The table lists the lattice parameter a and minimum optical phonon frequency of 6 crystals with the wurtzite structure, calculated with PET-OMat-S+D3(BJ) in UPET.

```
crystal	a (Å)	min. optical phonon at Γ (cm⁻¹)
CdSe	4.3323	32
BN	2.5406	459
BP	3.1710	210
ZnS	3.7976	69
GaAs	4.0066	49
BAs	3.3646	122
```

Sorted by lattice parameter a, the crystals stand in exactly the reverse order to that by minimum optical phonon frequency. The largest lattice parameter a belongs to CdSe (4.3323 Å), the smallest to BN (2.5406 Å). Going down the group, the lattice parameter a rises throughout: BN 2.5406 Å, BP 3.1710 Å, BAs 3.3646 Å.